All values in the table were calculated with r2SCAN in VASP and give the lattice parameter a, bulk modulus and Fermi velocity of 15 crystals of the Cu3Au type.

\begin{tabular}{lrrr}
\hline
crystal & a (Å) & bulk modulus (GPa) & mean Fermi velocity (×10⁵ m/s) \\
\hline
TaIr3 & 3.9049 & 351.71 & 6.5 \\
HfIr3 & 3.9421 & 304.48 & 5.1 \\
ZrIr3 & 3.9602 & 290.89 & 5.3 \\
AuPt3 & 3.9860 & 239.71 & 4.3 \\
Pd3Pt & 3.9177 & 208.80 & 2.8 \\
ZrPd3 & 4.0019 & 188.02 & 2.6 \\
Ni3Sb & 3.6941 & 186.83 & 2.8 \\
NiAu3 & 3.9846 & 168.38 & 4.8 \\
TaCd3 & 4.2637 & 113.18 & 5.6 \\
YAu3 & 4.3265 & 108.76 & 7.7 \\
LuGa3 & 4.1702 & 82.40 & 8.3 \\
YSn3 & 4.6945 & 63.87 & 7.7 \\
Mg3Ni & 4.1063 & 62.57 & 7.7 \\
YPb3 & 4.8613 & 54.62 & 6.4 \\
YTl3 & 4.7352 & 54.23 & 7.0 \\
\hline
\end{tabular}

In general, the bulk modulus is lower for crystals whose lattice parameter a is larger. One exception is ZrIr3, whose lattice parameter a (3.9602 Å) is larger than that of Ni3Sb (3.6941 Å) while its bulk modulus (290.89 GPa) is higher than that of Ni3Sb (186.83 GPa). The same holds for YAu3 and Mg3Ni: although the lattice parameter a of YAu3 (4.3265 Å) is larger than that of Mg3Ni (4.1063 Å), the bulk modulus of YAu3 (108.76 GPa) is higher than that of Mg3Ni (62.57 GPa). In the table, the highest bulk modulus belongs to TaIr3 (351.71 GPa) and the lowest bulk modulus to YTl3 (54.23 GPa).